## Phosphorus vacancies: defect formation energy, maximum shift of a host atom and outward shift of the neighbours

The table lists the defect formation energy, maximum shift of a host atom and outward shift of the neighbours of 14 phosphorus vacancies, as calculated with MACE-MPA-0 in MACE.

| crystal | crystal structure | defect | defect formation energy (eV) | max. shift of a host atom (Å) | mean outward shift of neighbours (Å) |
|---|---|---|---|---|---|
| ScRuP | P-62m | P vacancy (next to 3 Ru and 6 Sc), cell of 26 atoms | 3.9 | 0.13 | 0.0 |
| TaWMo2P4 | Cm | P vacancy (next to 3 Mo, 1 Ta and 2 W), cell of 23 atoms | 2.7 | 0.06 | 0.0 |
| AlP | Imm2 | P vacancy, −1% biaxial strain in the (110) plane, cell of 31 atoms | 2.0 | 0.39 | -0.4 |
| TaNbP2 | Cm | P vacancy (site 6 of 6), cell of 35 atoms | 3.4 | 0.04 | 0.0 |
| Si2P2O | Cmc2_1 | P vacancy, cell of 29 atoms | 2.1 | 0.56 | -0.5 |
| Al2In3P5 | Imm2 | P vacancy (site 1 of 3), cell of 29 atoms | 2.2 | 0.51 | -0.3 |
| TaP2 | I4/mmm | P vacancy, cell of 26 atoms | -0.3 | 0.37 | 0.0 |
| Al7AsP6 | Cm | P vacancy (site 4 of 6), cell of 41 atoms | 3.5 | 0.39 | -0.3 |
| Ga4PN3 | P-43m | P vacancy, cell of 63 atoms | 1.4 | 0.25 | -0.3 |
| GaAlP2 | R3m | P vacancy (next to 3 Al and 1 Ga), cell of 27 atoms | 3.1 | 0.52 | -0.3 |
| BP | wurtzite | P vacancy, cell of 35 atoms | 3.6 | 0.29 | 0.3 |
| LiFeP | P4/nmm | P vacancy, cell of 23 atoms | 3.6 | 0.07 | 0.0 |
| Al2Ga2Sb3P | R3m | P vacancy, cell of 31 atoms | 1.9 | 1.54 | -0.4 |
| Ca3PI3 | I4_132 | P vacancy, cell of 27 atoms | 4.0 | 0.08 | 0.1 |

Where the outward shift of the neighbours is larger, the maximum shift of a host atom is usually smaller. The P vacancy in BP does not follow this tendency. Compared with the P vacancy in TaWMo2P4, it has the larger outward shift of the neighbours (0.3 Å against 0.0 Å), but the larger maximum shift of a host atom (0.29 Å against 0.06 Å). The energies listed are for neutral defects. Atoms are taken as exchanged with the pure elements.